**Computed band gaps of selected crystals that contain zinc**

In the table, calculated values of the band gaps are given for 10 crystals that contain zinc. The calculations were performed with VASP at the HSEsol level. The geometries used were obtained from a preceding relaxation with PBEsol. Unlike the other quantities, the mean atomic mass follows from the composition alone and was not obtained from the calculations.

| crystal | structure | mean atomic mass (u) | band gap (eV) |
|---|---|---|---|
| Mg3ZnTe4 | Cm | 81.1 | 2.495 |
| Mg3ZnCd2Se3S3 | P31m | 58.0 | 2.553 |
| TiZn | CsCl type | 56.6 | 0.000 |
| K4ZnAs2 | R-3m | 53.1 | 1.366 |
| ZnS | R3m | 48.7 | 3.378 |
| ZnS | wurtzite | 48.7 | 3.393 |
| InGaZnO4 | R3m | 44.8 | 2.897 |
| KZnF3 | cubic perovskite | 32.3 | 6.094 |
| MgZnO2 | P-4m2 | 30.4 | 3.570 |
| Mg3ZnO4 | C2/m | 25.3 | 5.003 |

The extremes of the band gap are given by KZnF3 with 6.094 eV at the upper end and by TiZn with 0.000 eV at the lower end. The band gap and the mean atomic mass are found to change in opposite directions in most cases. Mg3ZnTe4 goes against this: its band gap is larger than that of TiZn (2.495 eV against 0.000 eV), yet its mean atomic mass is higher (81.1 u against 56.6 u).